The following table reports calculated densities of states near the Fermi level for 19 crystals of space group I4/mmm. The calculations were made with HSE06, and the unnamed code was used throughout. The crystal structures had previously been relaxed with PBEsol, and these calculations were made on the relaxed structures. The mean atomic mass given in the table is determined by the composition alone and does not derive from the calculations.

<table>
<tr><th>crystal</th><th>DOS within 0.2 eV of the Fermi level (states/eV per atom)</th><th>mean atomic mass (u)</th></tr>
<tr><td>Ba2MnCu2Se2O2</td><td>0.026</td><td>72</td></tr>
<tr><td>InSe</td><td>0.047</td><td>97</td></tr>
<tr><td>GaSe</td><td>0.056</td><td>74</td></tr>
<tr><td>LaAu2Ge2</td><td>0.207</td><td>136</td></tr>
<tr><td>CoNi8</td><td>0.267</td><td>59</td></tr>
<tr><td>LaCo2Ge2</td><td>0.271</td><td>80</td></tr>
<tr><td>LaRh2Ge2</td><td>0.327</td><td>98</td></tr>
<tr><td>LaRu2Ge2</td><td>0.331</td><td>97</td></tr>
<tr><td>AlFe7</td><td>0.398</td><td>52</td></tr>
<tr><td>Al8Co</td><td>0.449</td><td>31</td></tr>
<tr><td>Ti2Co</td><td>0.537</td><td>52</td></tr>
<tr><td>Nb2Au3</td><td>0.543</td><td>155</td></tr>
<tr><td>BaMn2In2</td><td>0.571</td><td>95</td></tr>
<tr><td>CoRu8</td><td>0.831</td><td>96</td></tr>
<tr><td>Nb7W</td><td>1.005</td><td>104</td></tr>
<tr><td>Hf8Cr</td><td>1.071</td><td>164</td></tr>
<tr><td>TaNb7</td><td>1.157</td><td>104</td></tr>
<tr><td>Ti8Cr</td><td>1.164</td><td>48</td></tr>
<tr><td>Nb7V</td><td>1.208</td><td>88</td></tr>
</table>

- Of the crystals in the table, Nb7V has the highest density of states near the Fermi level, at 1.208 states/eV per atom, and Ba2MnCu2Se2O2 the lowest, at 0.026 states/eV per atom.
- Comparison of the mean atomic mass with the density of states near the Fermi level reveals no consistent tendency in either direction.
- A similar mean atomic mass, 97 u for LaRu2Ge2 and 96 u for CoRu8, is accompanied here by a distinct difference in density of states near the Fermi level, 0.331 states/eV per atom as compared with 0.831 states/eV per atom.
- Taking separately the 3 crystals that contain selenium, one obtains a mean density of states near the Fermi level of 0.043 states/eV per atom. The remaining crystals give 0.646 states/eV per atom.